**Basal-plane Drude plasma energy, maximum zone-centre phonon frequency without LO shift, density and volume per atom of crystals of two elements**

This table holds calculated basal-plane Drude plasma energy, maximum zone-centre phonon frequency without LO shift, density and volume per atom for 6 crystals of two elements. The method was PBEsol, run in Quantum ESPRESSO 7.5.

| crystal | basal-plane Drude plasma energy (eV) | max. phonon at Γ, no LO shift (cm⁻¹) | density (g/cm³) | volume per atom (Å³) |
|---|---|---|---|---|
| CuMo (P4/mmm) | 8.76 | 260 | 10.0 | 13.304 |
| CuRu3 (P-6m2) | 7.26 | 288 | 11.7 | 13.022 |
| PtIr3 (P-6m2) | 7.63 | 204 | 22.3 | 14.352 |
| TiN (rock salt) | 7.91 | 536 | 5.5 | 9.290 |
| ZrH2 (I4/mmm) | 3.69 | 1306 | 5.8 | 8.912 |
| ZrC (rock salt) | 3.18 | 442 | 6.7 | 12.713 |

Rank the crystals by volume per atom, then by maximum zone-centre phonon frequency without LO shift. The second ranking is the first turned upside down.